Below are the density of states near the Fermi level, change in volume per atom and distance to the site's neighbours of 8 point defects in crystals that contain germanium. Every value was computed with PBE using CP2K.

| crystal | crystal structure | defect | DOS within 0.4 eV of the Fermi level (states/eV per atom) | change in volume (%) | mean distance to neighbours (Å) |
|---|---|---|---|---|---|
| Ge5C3 | Cm | 11.1% As | 0.18 | 6.12 | 2.048 |
| Si3Ge5C2 | Cm | 10% Sb | 0.13 | 2.56 | 2.629 |
| MoGe2 | Pnma | 25% W | 0.15 | -0.02 | 2.700 |
| SiGe2Sn | P3m1 | 5.56% As, +2% biaxial strain in the (0001) plane | 0.16 | 0.18 | 2.637 |
| Ge7Pb | P3m1 | Al-doped, cell of 32 atoms | 0.13 | -0.16 | 2.504 |
| WSiGe | Cm | 16.7% Bi | 0.28 | 4.95 | 2.843 |
| Hf4Co7Ge6 | Im-3m | 25% Zr | 0.51 | 0.51 | 2.811 |
| Ge | diamond | N-doped, cell of 32 atoms | 0.12 | -3.03 | 2.160 |

Crystals with a larger change in volume per atom mostly show a higher density of states near the Fermi level as well, with some exceptions. One exception is Ge5C3 with 11.1% As against Hf4Co7Ge6 with 25% Zr: Ge5C3 with 11.1% As has the larger change in volume per atom (6.12 % against 0.51 %), yet its density of states near the Fermi level is lower, at 0.18 states/eV per atom compared with 0.51 states/eV per atom. Hf4Co7Ge6 with 25% Zr has the highest density of states near the Fermi level in the table, at 0.51 states/eV per atom, while N-doped Ge has the lowest density of states near the Fermi level, at 0.12 states/eV per atom.